Volume per atom and density computed for crystals of four elements

Below are the volume per atom and density of 16 crystals of four elements. The calculations used PBE as implemented in VASP 6.6.1. Unlike the other columns, the mean atomic mass is fixed by the formula alone.

```
crystal      structure  volume per atom (Å³)  density (g/cm³)  mean atomic mass (u)
ScGeSbS4          Cmme                  22.2            3.924                 52.51
MgScTe2I         I-4m2                  35.5            4.218                 90.27
GaIn3SbP3          R3m                  27.3            4.788                 78.61
Ga7As3PN3          R3m                  18.0            5.186                 56.13
ZrNbGe2O6       P4/mmm                  13.5            5.221                 42.54
Ga3In3SbAs5         Cm                  27.6            5.260                 87.50
Y2TiCuO6        P2_1/m                  11.6            5.493                 38.52
BaNi2AsP          Cmmm                  19.7            6.074                 72.12
Mn3Zn2Cr3C2       P4mm                  11.6            6.795                 47.56
Mo4BP2C          P-3m1                  12.8            7.586                 58.57
Co2Ni2SiGe3         P1                  13.1            7.622                 60.15
ZrNb3Mo2N6        P3m1                  10.9            8.230                 53.82
TaNb2AsP2           Cm                  16.5            8.444                 83.94
TaNb3V2N6        P-62m                  10.2            8.737                 53.80
Zn4Ni2PdPt        Pmmm                  13.4           10.562                 85.05
Hf2TiTaN4         Cmmm                  11.0           12.128                 80.23
```

Compared pair by pair, the crystal whose density is higher usually has the smaller volume per atom. TaNb2AsP2 and Y2TiCuO6 go against this tendency. TaNb2AsP2 has the higher density (8.444 g/cm³ against 5.493 g/cm³), yet its volume per atom is larger: 16.5 Å³ against 11.6 Å³. Comparing TaNb2AsP2 with Y2TiCuO6, the volume per atom points to a lower density for TaNb2AsP2. The heavier atoms of TaNb2AsP2, 83.94 u on average against 38.52 u, reverse this and make TaNb2AsP2 the denser crystal. Also compare Zn4Ni2PdPt with Mn3Zn2Cr3C2. Although the density of Zn4Ni2PdPt is higher (10.562 g/cm³ versus 6.795 g/cm³), its volume per atom is larger (13.4 Å³ versus 11.6 Å³). Although Zn4Ni2PdPt has the larger volume per atom, it is the denser of the two. Its atoms are heavier on average, 85.05 u against 47.56 u for Mn3Zn2Cr3C2. With a density of 5.221 g/cm³ for ZrNbGe2O6 and 5.260 g/cm³ for Ga3In3SbAs5, the two are close, yet their volumes per atom differ: 13.5 Å³ against 27.6 Å³. The 3 crystals that contain antimony have a mean volume per atom of 25.7 Å³, the others a mean of 15.2 Å³.

Volumes calculated with PBE are usually a little larger than measured ones. The densities are therefore slightly too low.